Comparing mean nearest-neighbour distance and band gap across crystals of space group P6_3/mmc

For 10 crystals of space group P6_3/mmc, the mean nearest-neighbour distance and band gap were calculated with rev-vdW-DF2. The calculations were done in VASP 6.6.1. The table shows the results.

| crystal | mean nearest-neighbour distance (Å) | band gap (eV) |
|---|---|---|
| ScHO2 | 1.4445 | 3.7 |
| WO2 | 2.0511 | 1.1 |
| CuS | 2.1983 | 0.0 |
| Co2Si | 2.3007 | 0.0 |
| VS2 | 2.3502 | 0.0 |
| WSe2 | 2.5460 | 0.9 |
| CoTe2 | 2.5702 | 0.0 |
| TiSe2 | 2.5756 | 0.0 |
| InTe | 2.8387 | 0.2 |
| PbS | 2.8780 | 1.4 |

The band gap does not show a clear connection to the mean nearest-neighbour distance here.